We calculated the density, volume per atom and formation energy of 8 crystals of space group P3m1 that contain phosphorus with PBE, using CP2K, and list them in the following table.

| crystal | density (g/cm³) | volume per atom (Å³) | formation energy (eV/atom) |
|---|---|---|---|
| Al3AsPN | 3.09 | 18.010 | -0.553 |
| Al2InAsP2 | 3.58 | 23.636 | -0.462 |
| GaIn5SbP5 | 4.66 | 27.329 | -0.217 |
| In4AsP3 | 4.76 | 27.370 | -0.213 |
| Ga5InAs5P | 4.93 | 24.395 | -0.321 |
| In2AsP | 4.93 | 28.256 | -0.236 |
| In2SbP | 5.03 | 31.553 | -0.123 |
| In2BiP | 5.89 | 33.073 | -0.030 |

In2BiP has the highest formation energy (-0.030 eV/atom) and Al3AsPN the lowest formation energy (-0.553 eV/atom). In most cases, the higher the formation energy, the larger the volume per atom.

Exceptions exist. One is GaIn5SbP5, whose formation energy of -0.217 eV/atom is higher than the -0.236 eV/atom of In2AsP, while its volume per atom of 27.329 Å³ is smaller than the 28.256 Å³ of In2AsP. Averaged over the 5 crystals that contain arsenic, the formation energy is -0.357 eV/atom, against -0.123 eV/atom for the rest.